Calculated values of maximum atomic spin moment, volume per atom and density for 6 crystals of space group R3m follow. Method: PBEsol, program: GPAW 26.7.0. Mean atomic mass comes from the formula, not from the calculations. The calculations leave open whether all of these crystals can be made. A few exist only on paper.

| crystal | max. spin moment of an atom (μB) | volume per atom (Å³) | mean atomic mass (u) | density (g/cm³) |
|---|---|---|---|---|
| Mn2Pt2SnSb | 3.58 | 19.09 | 123 | 10.737 |
| TiCrCoNiSb2 | 2.73 | 16.42 | 77 | 7.771 |
| LiFe6Si2Ge2 | 1.56 | 11.95 | 49 | 6.866 |
| TiCrCN | 1.58 | 8.99 | 31 | 5.810 |
| CrCdSe2 | 3.35 | 25.46 | 81 | 5.256 |
| MnInBr3 | 4.30 | 29.08 | 82 | 4.676 |

The maximum atomic spin moment ranges from 1.56 μB for LiFe6Si2Ge2 to 4.30 μB for MnInBr3. As a rule, the entries with larger maximum atomic spin moments also show higher mean atomic masses. Compare TiCrCN with LiFe6Si2Ge2: maximum atomic spin moment 1.58 μB and 1.56 μB, mean atomic mass 31 u and 49 u. Here the larger maximum atomic spin moment comes with the lower mean atomic mass.